The 6 crystals that contain germanium below are listed with their formation energy, volume per atom and density, computed by LAK in VASP. Unlike the other columns, the mean atomic mass requires no calculation beyond the formula.

| crystal | structure | mean atomic mass (u) | formation energy (eV/atom) | volume per atom (Å³) | density (g/cm³) |
|---|---|---|---|---|---|
| Si2GeC | P-4m2 | 35.20 | 0.329 | 15.5 | 3.8 |
| SiGe2Pb | I-42d | 95.14 | 0.175 | 27.4 | 5.8 |
| SiGe2Sn | P-4m2 | 73.01 | 0.101 | 26.1 | 4.7 |
| GeSb2S4 | I-4m2 | 63.48 | -0.104 | 24.3 | 4.3 |
| CaCo2Ge2 | I4/mmm | 60.64 | -0.223 | 16.5 | 6.1 |
| ZrTaV2Ge2 | P4mm | 86.55 | -0.554 | 16.5 | 8.7 |

Crystals with a higher mean atomic mass tend to have a larger volume per atom. An exception is ZrTaV2Ge2: its mean atomic mass is higher than that of GeSb2S4 (86.55 u against 63.48 u), yet its volume per atom is smaller (16.5 Å³ against 24.3 Å³).